Calculations with HSEsol in VASP 6.6.1 give the net spin moment per atom and band gap of 11 crystals that contain chromium. The table collects the results. Before these calculations, all structures were relaxed with rev-vdW-DF2. The column for mean atomic mass is taken from the formula alone, not from the calculations.

| crystal | structure | mean atomic mass (u) | net moment per atom (μB) | band gap (eV) |
|---|---|---|---|---|
| CrBr3 | R-3 | 73 | 0.750 | 2.822 |
| CrSBr | Pmmn | 55 | 1.000 | 1.691 |
| CrGaS2Br2 | Pmm2 | 58 | 0.500 | 1.486 |
| Cr4S3Cl4O | Pmm2 | 38 | 1.000 | 1.394 |
| CrGaS2Cl2 | Pmm2 | 43 | 0.500 | 1.359 |
| CrGaS2I2 | Pmm2 | 73 | 0.500 | 1.280 |
| Cr2PtTe4Se2 | P3m1 | 107 | 0.595 | 0.000 |
| Cr4Te3Cl4O | Pmm2 | 62 | 1.100 | 0.000 |
| TiCrS4 | P2/m | 38 | 0.381 | 0.000 |
| CrS2 | CdI2 type | 39 | 0.717 | 0.000 |
| Cr4Se3Cl4O | Pmm2 | 50 | 1.007 | 0.000 |

Knowing the mean atomic mass of a crystal in this table does not tell us much about its band gap. Consider the 3 crystals that contain bromine. Their mean band gap is 2.000 eV. The remaining crystals average 0.504 eV. In the series CrGaS2Cl2 1.359 eV, CrGaS2Br2 1.486 eV, CrGaS2I2 1.280 eV, one element is replaced by the next one down its group. The band gap neither rises nor falls all the way.